A table of product of resistivity and mean free path, density, basal-plane Drude plasma energy and volume per atom for crystals of space group I4_1/amd

Here we have 13 crystals of space group I4_1/amd, and for each one the table lists the product of resistivity and mean free path, density, basal-plane Drude plasma energy and volume per atom, all calculated with r2SCAN in the unnamed plane-wave code.

```
crystal,resistivity × mean free path (×10⁻¹⁶ Ω m²),density (g/cm³),basal-plane Drude plasma energy (eV),volume per atom (Å³)
SrSi2,25.61,3.494,3.89,22.8
TiAl,22.73,3.831,2.75,16.2
LaGe2,18.54,6.525,3.94,24.1
LaGa2,16.72,6.472,3.90,23.8
AgPt,14.91,15.570,4.16,16.2
AlPt,14.34,12.732,6.74,14.5
CuPt,13.30,15.790,4.32,13.6
NbAl,12.96,5.926,3.79,16.8
AlAg,8.64,6.792,8.32,16.5
MoB2,6.47,7.506,7.97,8.7
NbB2,6.32,6.882,8.36,9.2
TaB2,6.09,12.320,9.10,9.1
PtRh,4.01,17.047,8.42,14.5
```

On the whole, basal-plane Drude plasma energy and product of resistivity and mean free path pull in opposite directions, in the sense that crystals whose basal-plane Drude plasma energy is higher mostly have a smaller product of resistivity and mean free path. Take LaGe2 and NbAl, though. The basal-plane Drude plasma energy of LaGe2 is higher, 3.94 eV to 3.79 eV, but its product of resistivity and mean free path, at 18.54 ×10⁻¹⁶ Ω m², is larger than the 12.96 ×10⁻¹⁶ Ω m² of NbAl.